Crystals with the half-Heusler structure: band gap, effective electron mass and volume per atom

Calculations with r2SCAN-L in VASP provide the band gap, effective electron mass and volume per atom of the 6 crystals with the half-Heusler structure shown in the table below.

```
crystal  band gap (eV)  electron mass (mₑ)  volume per atom (Å³)
NbInPt             0.5                0.13                 20.50
NbGaPt             0.6                0.14                 18.45
HfGaAu             0.6                0.42                 20.18
ZrGaAu             0.7                0.43                 20.65
TiGaAu             0.6                0.79                 18.67
ZrPtGe             1.2                1.14                 19.80
```

The effective electron mass ranges from 0.13 mₑ for NbInPt to 1.14 mₑ for ZrPtGe. The table shows a broad tendency for the band gap to follow the effective electron mass: where the effective electron mass is larger, the band gap is usually larger too.

TiGaAu departs from this trend. Its effective electron mass is larger than that of ZrGaAu (0.79 mₑ against 0.43 mₑ), yet its band gap is smaller (0.6 eV against 0.7 eV). In the series TiGaAu 0.79 mₑ, ZrGaAu 0.43 mₑ, HfGaAu 0.42 mₑ, a single element is replaced by the next one down its group, and the effective electron mass falls at each step.